We calculated the band gap and shear modulus for 12 crystals that contain yttrium with PBE in GPAW 26.7.0, and the results are listed below.

```
crystal,band gap (eV),shear modulus (GPa)
YIn3 (Cu3Au type),0.00,25.9
YSn3 (Cu3Au type),0.00,17.5
Y2ZnRh (P4/mmm),0.00,30.6
YAl2 (cubic Laves),0.00,60.0
YN (NiAs type),0.30,87.6
Y2ScAlN4 (I4/mmm),0.48,129.2
YSc2InN4 (Cmmm),0.81,111.7
Y2Se2S (P-6m2),0.91,15.4
Y2MgSe4 (spinel),1.33,19.1
CaY2Se4 (spinel),2.17,11.2
LuYV2O8 (I-4),2.56,58.1
LuYP2O8 (I-4m2),5.83,63.3
```

The highest shear modulus belongs to Y2ScAlN4 (129.2 GPa), and the lowest to CaY2Se4 (11.2 GPa). In this table, the shear modulus and the band gap are not related in any clear way. As a rule, PBE gives band gaps that are smaller than measured.